# Calculated distance to the site's neighbours and change in volume per atom in point defects in crystals that contain aluminium

Calculated distance to the site's neighbours and change in volume per atom are given here for 12 point defects in crystals that contain aluminium. The method is GFN1-xTB, and the program is tblite 0.8.0.

```
crystal	crystal structure	defect	mean distance to neighbours (Å)	change in volume (%)
Al2Ga5As6P	R3m	Te-doped, cell of 42 atoms	2.75	2.54
Al2GaAs2P	Cm	Te-doped, cell of 36 atoms	2.65	2.51
Al2GaIn4P7	R3m	25% Zn	2.57	-0.23
Al2Ga5As7	R3m	Ge-doped, cell of 42 atoms	2.54	1.17
Al2GaAsP2	P3m1	Zn-doped, cell of 24 atoms	2.53	1.06
Al2Ga2BiAs3	Pm	P-doped, cell of 32 atoms	2.51	-0.44
Al2InP3	P3m1	Mg-doped, cell of 24 atoms	2.50	-0.79
Al6As5P	Cm	Ga-doped, cell of 36 atoms	2.48	0.43
Al5AsP4	I-4m2	S-doped, cell of 30 atoms	2.44	1.71
GaAl3As4	Amm2	Si-doped, cell of 64 atoms	2.37	0.26
Al3As2P	I-4m2	Be-doped, cell of 30 atoms	2.31	-1.92
Al5Ga3AsP7	R3m	B-doped, cell of 48 atoms	2.15	-2.18
```

In most pairs of crystals, the one with the larger change in volume per atom also has the larger distance to the site's neighbours. The tendency fails for S-doped Al5AsP4 and Al2GaIn4P7 with 25% Zn. The change in volume per atom is 1.71 % for S-doped Al5AsP4 and -0.23 % for Al2GaIn4P7 with 25% Zn. The distance to the site's neighbours is 2.44 Å for S-doped Al5AsP4 and 2.57 Å for Al2GaIn4P7 with 25% Zn, so that of S-doped Al5AsP4 is smaller. Si-doped GaAl3As4 and Mg-doped Al2InP3 likewise run against the tendency. The change in volume per atom of Si-doped GaAl3As4, 0.26 %, is larger than that of Mg-doped Al2InP3, -0.79 %. The distance to the site's neighbours of Si-doped GaAl3As4, 2.37 Å, is still smaller than that of Mg-doped Al2InP3, 2.50 Å. The distance to the site's neighbours is largest for Te-doped Al2Ga5As6P (2.75 Å). It is smallest for B-doped Al5Ga3AsP7 (2.15 Å).